## Ionisation energy, minimum direct gap and electron affinity for films with (110) faces

For each of 10 films with (110) faces, the table gives ionisation energy, minimum direct gap and electron affinity. These are HSE06@PBE results obtained with GPAW 26.7.0. Geometry relaxation was done separately, with r2SCAN.

| crystal | crystal structure | film | ionisation energy (eV) | minimum direct gap (eV) | electron affinity (eV) |
|---|---|---|---|---|---|
| Rb2SiF6(110) | Fm-3m | 12.2 Å | 9.866 | 8.73 | 1.1 |
| SnSiO4(110) | C222_1 | 15.3 Å | 9.642 | 4.66 | 5.2 |
| Nb2O5(110) | C2/m | 3.7 Å | 7.948 | 4.62 | 3.4 |
| ZrO2(110) | I4_1/amd | 7.1 Å | 7.106 | 5.19 | 1.9 |
| Li2SiO3(110) | Cmc2_1 | 9.3 Å | 6.997 | 5.86 | 1.2 |
| AlN(110) | zinc blende | 6.2 Å | 6.639 | 4.00 | 2.9 |
| ZrSeS(110) | Imma | 10.7 Å | 6.272 | 1.59 | 4.7 |
| SrCaOsH6(110) | F-43m | 7.8 Å | 4.797 | 2.86 | 1.9 |
| Pb2SeS(110) | P4/mmm | 6.0 Å | 4.791 | 2.07 | 2.7 |
| C(110) | diamond | 6.3 Å, H-capped | 3.860 | 3.01 | 0.8 |

The minimum direct gap of Rb2SiF6(110), 8.73 eV, is the largest in the table. That of ZrSeS(110), 1.59 eV, is the smallest. The table shows a tendency toward a larger minimum direct gap in crystals with a higher ionisation energy. One exception: ZrSeS(110), with ionisation energy 6.272 eV, has a minimum direct gap of 1.59 eV, while C(110), with ionisation energy 3.860 eV, has 3.01 eV. So ZrSeS(110) has the higher ionisation energy but its minimum direct gap is smaller. Of the crystals listed, 3 contain silicon. Their mean minimum direct gap is 6.42 eV, against 3.33 eV for the others.